# The density of states near the Fermi level and Fermi velocity of crystals of three elements

Using BLYP in Quantum ESPRESSO, I worked out the density of states near the Fermi level and Fermi velocity for 8 crystals of three elements, and these calculated values make up the table below. All structures had first been relaxed with PBEsol, and these relaxed structures were then used for the calculations. It should be said that the mean atomic mass is taken from the formula and is not an output of the calculations.

```
crystal           DOS within 0.2 eV of the Fermi level (states/eV per atom)  mean Fermi velocity (×10⁵ m/s)  mean atomic mass (u)
Nb2CN (R-3m)                                                            0.3                            7.07                 52.96
CoNiSi2 (P4/mmm)                                                        0.5                            4.24                 43.45
Al2CoNi (P4/mmm)                                                        0.6                            4.28                 42.90
InAuO2 (R-3m)                                                           0.2                            1.86                 85.95
ZrHfN2 (P4/mmm)                                                         0.3                           10.33                 74.43
HfWN2 (P-3m1)                                                           0.2                            4.27                 97.59
NiHgO2 (R-3m)                                                           0.5                            2.92                 72.82
TaWAs2 (Pmm2)                                                           0.4                            4.35                128.66
```

The 3 crystals that contain nickel have a mean density of states near the Fermi level of 0.5 states/eV per atom, whereas the others have a mean of 0.3 states/eV per atom. Crystals whose density of states near the Fermi level is higher mostly turn out to have a lower mean atomic mass. TaWAs2 goes against this. Its density of states near the Fermi level is higher than that of InAuO2 (0.4 states/eV per atom against 0.2 states/eV per atom), yet its mean atomic mass is higher (128.66 u against 85.95 u).